This table collects calculated values of densities of states near the Fermi level for 17 crystals of two elements. The calculations used PBEsol as implemented in FLEUR. A separate relaxation with r2SCAN supplied the crystal structures. The formula alone fixes the mean atomic mass listed in the table.

```
crystal  structure  DOS within 0.2 eV of the Fermi level (states/eV per atom)  mean atomic mass (u)
IrPb          R-3m                                                      0.689                 199.7
AuPt       WC type                                                      0.524                 196.0
CdIr4         R-3m                                                      0.915                 176.3
PtSn4         Ccce                                                      0.346                 134.0
Sn7C         P-43m                                                      0.360                 105.4
Pd5Mo        P-62m                                                      1.002                 104.7
MgHf          R-3m                                                      0.664                 101.4
Zr3Pd5      P4/mmm                                                      0.537                 100.7
NbSe         Pm-3m                                                      0.586                  85.9
Al2Ir     I4_1/amd                                                      0.400                  82.1
Al2Ir       P4/mmm                                                      0.320                  82.1
ZrCu            Cm                                                      0.984                  77.4
Ti3Mo2        R-3m                                                      1.278                  67.1
NiCu5         C2/m                                                      0.424                  62.7
VCu8        I4/mmm                                                      0.726                  62.1
NbAl          Cmmm                                                      0.461                  59.9
Li3Al2        R-3m                                                      0.195                  15.0
```

The density of states near the Fermi level does not follow the mean atomic mass in any evident way.